### Table: work function and mean nearest-neighbour distance of films with (111) faces

Below are 13 films with (111) faces. Their work function and mean nearest-neighbour distance come from calculations with LDA, run in SIESTA.

| crystal | crystal structure | film | work function (eV) | mean nearest-neighbour distance (Å) |
|---|---|---|---|---|
| Cu3Au(111) | Cu3Au type | 6.5 Å | 5.2 | 2.54 |
| Ti2Al3Rh3(111) | – | 9 Å, Rh at the surface | 4.4 | 2.54 |
| Ni2Cu3(111) | – | 10 Å, Ni at the surface | 5.3 | 2.43 |
| ZrIr3(111) | Cu3Au type | 4.6 Å | 4.5 | 2.64 |
| In2Cu3(111) | – | 10 Å, In at the surface | 3.3 | 2.50 |
| Cu(111) | fcc | 12.4 Å | 5.2 | 2.48 |
| TiAl3(111) | – | 9 Å, Al at the surface | 4.4 | 2.70 |
| Ti2Al3Ir3(111) | – | 9 Å, Ir at the surface | 4.4 | 2.55 |
| InAg3(111) | Cu3Au type | 7.2 Å | 4.7 | 2.88 |
| Ti2Al3Pt3(111) | – | 9 Å, Pt at the surface | 4.4 | 2.61 |
| Cu3Sb2(111) | – | 10 Å, Sb at the surface | 3.4 | 2.49 |
| Ag3Pt(111) | Cu3Au type | 4.6 Å | 5.3 | 2.72 |
| Nb2Zn3Cd3(111) | – | 9 Å, Cd at the surface | 4.4 | 2.67 |

Of all the crystals here, InAg3(111) has the largest mean nearest-neighbour distance, with 2.88 Å. The smallest mean nearest-neighbour distance is found for Ni2Cu3(111), with 2.43 Å. The work function and the mean nearest-neighbour distance show no clear relation in this table.